Calculated mean nearest-neighbour distance, formation energy and density for crystals that contain zinc

VASP 6.6.1 calculations at the PBE level gave the mean nearest-neighbour distance, formation energy and density of the 9 crystals that contain zinc listed here. Some of these crystals exist only on paper, and calculations of this kind cannot show whether all of them can be made.

\begin{tabular}{lrrrr}
\hline
crystal & structure & mean nearest-neighbour distance (Å) & formation energy (eV/atom) & density (g/cm³) \\
\hline
MgZn2Cu2O5 & R3m & 1.9725 & -1.241 & 4.977 \\
Zn3WPb3Sb2O14 & P321 & 1.9853 & -1.433 & 6.601 \\
MgZn2O3 & R3 & 1.9941 & -1.851 & 4.562 \\
ZnCdCu8O10 & R-3m & 2.1398 & -0.544 & 7.008 \\
ZnSn3O4 & P4/mmm & 2.1755 & -0.988 & 5.555 \\
ZnBe2Cd4HgSe8 & Cm & 2.4427 & -0.548 & 5.524 \\
Mg2ZnCdSe4 & P4mm & 2.7212 & -0.813 & 5.272 \\
Hf4ZnSi & I422 & 2.7608 & -0.409 & 11.650 \\
ZnTlCuSb2 & Pmmm & 2.7777 & 0.154 & 7.405 \\
\hline
\end{tabular}

The highest formation energy belongs to ZnTlCuSb2, the lowest to MgZn2O3. Crystals with a larger mean nearest-neighbour distance mostly have a higher formation energy. Compare MgZn2O3 and MgZn2Cu2O5: the mean nearest-neighbour distance is 1.9941 Å against 1.9725 Å, the formation energy −1.851 eV/atom against −1.241 eV/atom, so MgZn2O3 combines a larger mean nearest-neighbour distance with a formation energy that is lower. Averaged over the 5 crystals that contain oxygen, the formation energy is −1.211 eV/atom. The remaining crystals average −0.404 eV/atom.